**Films with (11-20) faces: band gap and mean nearest-neighbour distance**

The table lists band gap and mean nearest-neighbour distance for 10 films with (11-20) faces, calculated with PBEsol in VASP.

```
crystal           crystal structure                     film  band gap (eV)  mean nearest-neighbour distance (Å)
Ni2PtSi4(11-20)                R-3m                    9.2 Å            0.0                                 2.28
Cd5Cu2Ag3(11-20)                  –   8 Å, Cu at the surface            0.0                                 2.69
ZnCdTeSe(11-20)                 R3m                    4.3 Å            2.1                                 2.48
Li5Zn2Pd7(11-20)                  –  10 Å, Zn at the surface            0.0                                 2.58
Zn5Te4Se(11-20)                 R3m                    6.4 Å            1.5                                 2.53
TaC(11-20)                  WC type                    7.6 Å            0.0                                 2.14
ScZnAlO4(11-20)                 R3m                    4.9 Å            2.4                                 1.85
NbC(11-20)                 P6_3/mmc                    6.2 Å            0.0                                 2.12
NaGdSeS(11-20)                  R3m                    6.1 Å            0.8                                 2.73
AgBiS2(11-20)                  R-3m                    8.0 Å            0.8                                 2.47
```

The largest mean nearest-neighbour distance in the table belongs to NaGdSeS(11-20) (2.73 Å), the smallest to ScZnAlO4(11-20) (1.85 Å). Sorting the crystals by mean nearest-neighbour distance does not bring any clear order into their band gaps. Although the mean nearest-neighbour distance of ZnCdTeSe(11-20) (2.48 Å) is close to that of AgBiS2(11-20) (2.47 Å), the two differ noticeably in band gap, with 2.1 eV against 0.8 eV.